## Table of defect formation energy and maximum shift of a host atom for point defects in crystals that contain strontium

For 10 point defects in crystals that contain strontium, the defect formation energy and maximum shift of a host atom were calculated with MACE-MPA-0 in MACE and are given in the table.

```
crystal     crystal structure                                             defect  defect formation energy (eV)  max. shift of a host atom (Å)
Sr3AlO                  Pm-3m                   H interstitial, cell of 41 atoms                         −0.50                           0.14
SrGeO3       cubic perovskite                        O vacancy, cell of 39 atoms                          4.10                           0.20
BaSrBiCl               P4/mmm                       Bi vacancy, cell of 31 atoms                          2.25                           0.07
SrTiNi2Sb2                R3m  Ni-on-Sb antisite (4-fold site), cell of 24 atoms                          2.51                           0.12
Sr2CuO3                  Immm                  Sr interstitial, cell of 31 atoms                          2.40                           1.06
Sr2GaIn2Pb               P3m1        In vacancy (next to 3 Pb), cell of 23 atoms                          0.39                           0.33
Sr3P4                    Fdd2          P vacancy (8-fold site), cell of 27 atoms                          1.00                           0.14
BaSr4O5                  Immm          O vacancy (site 1 of 3), cell of 29 atoms                          5.47                           0.15
Sr2SbCl                  P3m1                       Sb vacancy, cell of 35 atoms                          3.26                           0.22
SrSc2ZrO6              Pmc2_1                  Sc interstitial, cell of 41 atoms                          3.73                           0.89
```

The O vacancy in BaSr4O5 has the highest defect formation energy in the set, 5.47 eV, while the H interstitial in Sr3AlO has the lowest defect formation energy, −0.50 eV. No clear trend links the defect formation energy to the maximum shift of a host atom here.

Every defect carries no charge. The reference for exchanged atoms is the pure elements.